**Calculated density of states near the Fermi level and Fermi velocity of crystals of space group P3m1**

Below are density of states near the Fermi level and Fermi velocity for 6 crystals of space group P3m1. These are calculated values, obtained with LDA in Quantum ESPRESSO 7.5. All structures had first been relaxed using rev-vdW-DF2. Unlike the other columns, the mean atomic mass follows directly from the formula.

```
crystal  DOS within 0.2 eV of the Fermi level (states/eV per atom)  mean atomic mass (u)  mean Fermi velocity (×10⁵ m/s)
PtTeSe                                                        0.35                133.88                            5.19
HfTeSe                                                        0.22                128.35                            3.97
PdTeSe                                                        0.46                104.33                            5.81
TiTeSe                                                        0.42                 84.81                            3.57
TiSeS                                                         0.25                 52.97                            3.56
SiGe2C                                                        0.43                 46.34                            6.01
```

The density of states near the Fermi level and the Fermi velocity tend to increase together in this table. PdTeSe and SiGe2C go against this tendency. PdTeSe has the higher density of states near the Fermi level of the two (0.46 states/eV per atom against 0.43 states/eV per atom). Yet its Fermi velocity is lower: 5.81 ×10⁵ m/s against 6.01 ×10⁵ m/s. The Fermi velocity ranges from 3.56 ×10⁵ m/s for TiSeS to 6.01 ×10⁵ m/s for SiGe2C.